## Point defects in crystals that contain palladium: defect formation energy and maximum shift of a host atom

The table below lists the defect formation energy and maximum shift of a host atom of 9 point defects in crystals that contain palladium, all calculated with SevenNet-l3i5 in SevenNet 0.13.0.

\begin{tabular}{lrrrr}
\hline
crystal & crystal structure & defect & defect formation energy (eV) & max. shift of a host atom (Å) \\
\hline
Y3Pd4 & R-3 & Pd vacancy (site 1 of 3), cell of 27 atoms & 1.442 & 0.062 \\
ScPd6Sb & P4/mmm & Sc vacancy, cell of 31 atoms & 4.032 & 0.032 \\
PdTe & NiAs type & Pd interstitial, cell of 33 atoms & 1.088 & 0.358 \\
Sr2PdO3 & Immm & O vacancy (next to 1 Pd), +3.6\% biaxial strain in the (001) plane, cell of 29 atoms & 3.162 & 0.221 \\
HgPd & P4/mmm & Pd-on-Hg antisite, cell of 32 atoms & -0.430 & 0.072 \\
FePd3 & Cu3Au type & Fe-on-Pd antisite, cell of 32 atoms & 0.423 & 0.066 \\
Ti4PdPt3Ge4 & P-43m & Pt vacancy, cell of 23 atoms & 2.582 & 0.287 \\
Au3Pd & Cu3Au type & Au interstitial, cell of 33 atoms & 3.648 & 0.487 \\
NiPd & WC type & Ni vacancy, cell of 35 atoms & 0.879 & 0.088 \\
\hline
\end{tabular}

Of all the crystals in the table, the Au interstitial in Au3Pd has the largest maximum shift of a host atom, 0.487 Å, and the Sc vacancy in ScPd6Sb the smallest, 0.032 Å. If one sorts the table by defect formation energy, the maximum shift of a host atom shows no clear pattern along the list. Each defect is taken as neutral, and its energy is given for exchange of atoms with the pure elements.